# Work function and mean nearest-neighbour distance in films that contain aluminium

Calculations with LDA, performed in CP2K, provide the work function and mean nearest-neighbour distance of 9 films that contain aluminium, which are shown in the table.

| crystal | crystal structure | film | work function (eV) | mean nearest-neighbour distance (Å) |
|---|---|---|---|---|
| Al4Ni3(001) | C2/m | 13.6 Å | 4.454 | 2.354 |
| Al2In(11-20) | CdI2 type | 6.0 Å | 4.267 | 2.806 |
| Al6Ga(100) | C2/m | 14.1 Å | 4.038 | 2.744 |
| Al2Ni3Si(110) | – | 12 Å, Si at the surface | 5.088 | 2.389 |
| YAl(110) | CsCl type | 7.6 Å | 3.988 | 3.055 |
| Al3Ni(010) | C2/m | 4.2 Å | 4.492 | 2.549 |
| AlCo(110) | CsCl type | 6.0 Å | 4.975 | 2.383 |
| Al2In3(0001) | – | 14 Å, Al at the surface | 4.271 | 3.019 |
| Al3Ag2(001) | – | 10 Å, Ag at the surface | 4.649 | 2.719 |

In general, the work function is smaller where the mean nearest-neighbour distance is larger, with some exceptions. A case that does not fit is that of Al2Ni3Si(110) and Al4Ni3(001). The mean nearest-neighbour distance is 2.389 Å for Al2Ni3Si(110) and 2.354 Å for Al4Ni3(001), and the work function is 5.088 eV and 4.454 eV, so the crystal with the larger mean nearest-neighbour distance here has the larger work function. In this set, YAl(110) stands at the top in mean nearest-neighbour distance, with 3.055 Å, and Al4Ni3(001) at the bottom, with 2.354 Å.